## Band gap and effective hole mass: crystals of space group Cm that contain sulfur

This table holds calculated band gap and effective hole mass for 10 crystals of space group Cm that contain sulfur. The method is rev-vdW-DF2, and the program is CP2K 2026.2. The crystal structures were relaxed beforehand with PBE+D3(BJ), a different method from the one used here. The mean atomic mass is not a calculated result. It follows from the formula.

| crystal | mean atomic mass (u) | band gap (eV) | hole mass (mₑ) |
|---|---|---|---|
| W2MoSe3S3 | 88.52 | 0.791 | 0.75 |
| W2Mo2SeS7 | 71.91 | 0.775 | 0.70 |
| WMo2Se3S3 | 78.76 | 0.744 | 0.76 |
| ZrHf2Se4S2 | 92.02 | 0.374 | 0.33 |
| In3Se2S | 89.08 | 0.326 | 0.12 |
| Hf3Se5S | 106.93 | 0.482 | 0.32 |
| W2MoSeS5 | 78.10 | 0.794 | 0.66 |
| W2MoSe2S4 | 83.31 | 0.790 | 0.68 |
| Hf4Se7S | 108.23 | 0.332 | 0.29 |
| W3MoSe2S6 | 83.15 | 0.775 | 0.70 |

Crystals with a larger band gap mostly have a lower mean atomic mass. W2MoSe3S3 and WMo2Se3S3 go against this. W2MoSe3S3 has the larger band gap, 0.791 eV to 0.744 eV, while its mean atomic mass of 88.52 u is higher than the 78.76 u of WMo2Se3S3.